The gap between filled and empty levels, defect formation energy, maximum shift of a host atom and outward shift of the neighbours of 9 tellurium vacancies were computed in the unnamed plane-wave code at the PBE+D3(BJ) level and are listed here.

| crystal | crystal structure | defect | gap between filled and empty levels (eV) | defect formation energy (eV) | max. shift of a host atom (Å) | mean outward shift of neighbours (Å) |
|---|---|---|---|---|---|---|
| In2TeSe | Cm | Te vacancy (site 2 of 4), cell of 31 atoms | 0.506 | 1.42 | 0.950 | 0.013 |
| Sb2Te2S | R3m | Te vacancy (3-fold site), cell of 34 atoms | 0.205 | 1.57 | 0.183 | -0.114 |
| BiSb5Te9 | Cm | Te vacancy (site 6 of 9), cell of 29 atoms | 0.212 | 1.81 | 0.567 | -0.155 |
| Sb2Te3 | R-3m | Te vacancy (6-fold site), cell of 34 atoms | 0.000 | 1.97 | 0.160 | -0.135 |
| Ga3InTe2Se2 | P3m1 | Te vacancy (site 1 of 2), cell of 31 atoms | 0.043 | 2.49 | 0.234 | -0.224 |
| Bi2Te3 | R-3m | Te vacancy (3-fold site), cell of 34 atoms | 0.419 | 1.71 | 0.203 | -0.168 |
| Bi2Sb4Te9 | Cm | Te vacancy (site 6 of 9), cell of 29 atoms | 0.155 | 1.84 | 0.613 | -0.151 |
| In4TeSeS2 | P3m1 | Te vacancy, −1.5% biaxial strain in the (0001) plane, cell of 31 atoms | 0.530 | 1.04 | 0.361 | -0.344 |
| BiSb3Te5Se | R3m | Te vacancy (site 4 of 5), cell of 29 atoms | 0.153 | 1.84 | 0.692 | -0.176 |

As the gap between filled and empty levels increases, the defect formation energy mostly decreases. The Te vacancy in BiSb5Te9 and the Te vacancy in Sb2Te2S run against this tendency: the Te vacancy in BiSb5Te9 has the larger gap between filled and empty levels (0.212 eV against 0.205 eV), yet its defect formation energy is higher, 1.81 eV against 1.57 eV. Averaged over the 5 crystals that contain antimony, the gap between filled and empty levels is 0.145 eV, against 0.374 eV for the rest. The gap between filled and empty levels ranges from 0.000 eV for the Te vacancy in Sb2Te3 to 0.530 eV for the Te vacancy in In4TeSeS2. All defects are neutral, with energies given for atoms exchanged with the pure elements.